### Table of effective electron mass, minimum direct gap, density and effective hole mass for crystals of space group I4/mmm

This table holds effective electron mass, minimum direct gap, density and effective hole mass for 10 crystals of space group I4/mmm, each obtained from PBEsol calculations run in VASP 6.6.1.

```
crystal        electron mass (mₑ)  minimum direct gap (eV)  density (g/cm³)  hole mass (mₑ)
Li3IBr2                       0.3                      4.5              3.9           0.713
Ba3Sc2O5F2                    0.7                      4.1              5.5           1.949
K3IBr2                        0.4                      3.9              2.9           1.148
SrTa2Bi2O9                    0.4                      2.6              9.0           1.520
Ba4ZrHfTi2O12                 0.6                      2.4              6.8           1.199
Ca5S4O                        0.4                      2.1              2.7           0.524
Ag3Cl2F                       0.3                      2.0              6.2           0.709
Ca5Se4O                       0.4                      1.7              3.8           0.420
Ba3TeO2                       0.3                      1.3              5.2           0.300
Ca5Te4O                       0.4                      1.0              4.3           0.323
```

Ba3Sc2O5F2 has the largest effective hole mass in the table, 1.949 mₑ, and Ba3TeO2 the smallest, 0.300 mₑ. Where the minimum direct gap is larger, the effective hole mass is usually larger too.

Compare Li3IBr2 with SrTa2Bi2O9: minimum direct gap 4.5 eV and 2.6 eV, effective hole mass 0.713 mₑ and 1.520 mₑ. Here the larger minimum direct gap comes with the smaller effective hole mass. For the remaining entries the mean effective hole mass is 1.077 mₑ, against 0.422 mₑ for the 3 that contain calcium. Ca5S4O 0.524 mₑ, Ca5Se4O 0.420 mₑ, Ca5Te4O 0.323 mₑ. The effective hole mass decreases at every step down the group.